# Calculated values of formation energy, lattice parameter a and shear modulus across crystals with the antifluorite structure

We compute the formation energy, lattice parameter a and shear modulus of 15 crystals with the antifluorite structure with PET-OMAD-S, using UPET 0.3.1, and collect the results in the table below. We derive the mean atomic mass from each formula, independently of the calculations.

```json
[
  {"crystal": "In2Au", "mean atomic mass (u)": 142.2, "formation energy (eV/atom)": -0.241, "a (Å)": 6.539, "shear modulus (GPa)": 15.2},
  {"crystal": "In2Rh", "mean atomic mass (u)": 110.8, "formation energy (eV/atom)": -0.285, "a (Å)": 6.294, "shear modulus (GPa)": 27.2},
  {"crystal": "In2Cd", "mean atomic mass (u)": 114.0, "formation energy (eV/atom)": 0.053, "a (Å)": 6.830, "shear modulus (GPa)": 4.8},
  {"crystal": "Al2Cu", "mean atomic mass (u)": 39.2, "formation energy (eV/atom)": -0.176, "a (Å)": 5.728, "shear modulus (GPa)": 53.6},
  {"crystal": "Al2Pt", "mean atomic mass (u)": 83.0, "formation energy (eV/atom)": -0.857, "a (Å)": 5.895, "shear modulus (GPa)": 45.3},
  {"crystal": "K2Te", "mean atomic mass (u)": 68.6, "formation energy (eV/atom)": -1.001, "a (Å)": 8.093, "shear modulus (GPa)": 6.7},
  {"crystal": "Na2S", "mean atomic mass (u)": 26.0, "formation energy (eV/atom)": -1.072, "a (Å)": 6.507, "shear modulus (GPa)": 15.9},
  {"crystal": "Rb2Te", "mean atomic mass (u)": 99.5, "formation energy (eV/atom)": -0.984, "a (Å)": 8.430, "shear modulus (GPa)": 5.9},
  {"crystal": "Zn2Si", "mean atomic mass (u)": 52.9, "formation energy (eV/atom)": 0.100, "a (Å)": 5.816, "shear modulus (GPa)": 9.2},
  {"crystal": "Ga2Pt", "mean atomic mass (u)": 111.5, "formation energy (eV/atom)": -0.568, "a (Å)": 5.919, "shear modulus (GPa)": 27.7},
  {"crystal": "Ru2P", "mean atomic mass (u)": 77.7, "formation energy (eV/atom)": -0.365, "a (Å)": 5.481, "shear modulus (GPa)": 62.7},
  {"crystal": "K2S", "mean atomic mass (u)": 36.8, "formation energy (eV/atom)": -1.086, "a (Å)": 7.334, "shear modulus (GPa)": 10.6},
  {"crystal": "Mg2Sn", "mean atomic mass (u)": 55.8, "formation energy (eV/atom)": -0.217, "a (Å)": 6.738, "shear modulus (GPa)": 21.9},
  {"crystal": "In2Pd", "mean atomic mass (u)": 112.0, "formation energy (eV/atom)": -0.402, "a (Å)": 6.359, "shear modulus (GPa)": 20.2},
  {"crystal": "In2Pt", "mean atomic mass (u)": 141.6, "formation energy (eV/atom)": -0.466, "a (Å)": 6.374, "shear modulus (GPa)": 26.7}
]
```

A higher shear modulus mostly goes with a smaller lattice parameter a in this set. One exception is Mg2Sn: its shear modulus is higher than that of Zn2Si (21.9 GPa against 9.2 GPa), yet its lattice parameter a is larger (6.738 Å against 5.816 Å).